Using SIESTA with LDA, we calculated the effective electron mass and band gap for 6 crystals that contain selenium. The table shows what came out. Before these calculations, the structures were relaxed with a different method, r2SCAN+rVV10. The column with the mean atomic mass needs no calculation, since the formula fixes it.

```
crystal    structure  mean atomic mass (u)  electron mass (mₑ)  band gap (eV)
Sn8TeSe7          Cm                 101.9               0.207            0.6
Ge4TeSe2S         Cm                  76.0               0.237            0.9
W3Te4Se2        P3m1                 135.5               0.452            0.3
W4Te7Se           Pm                 142.3               0.611            0.8
Ag2WSe4        I-42m                 102.2               1.159            1.0
Se2C            Pa-3                  56.7               1.816            2.5
```

The effective electron mass spans from 0.207 mₑ for Sn8TeSe7 to 1.816 mₑ for Se2C. On the whole, the band gap goes up with the effective electron mass: where the effective electron mass is larger, the band gap tends to be larger too. Not every pair fits. W3Te4Se2 has an effective electron mass of 0.452 mₑ and Sn8TeSe7 one of 0.207 mₑ, so the effective electron mass of W3Te4Se2 is larger, but the band gap of W3Te4Se2 is smaller: 0.3 eV, compared with 0.6 eV for Sn8TeSe7.

With LDA, calculated band gaps tend to come out smaller than the measured values.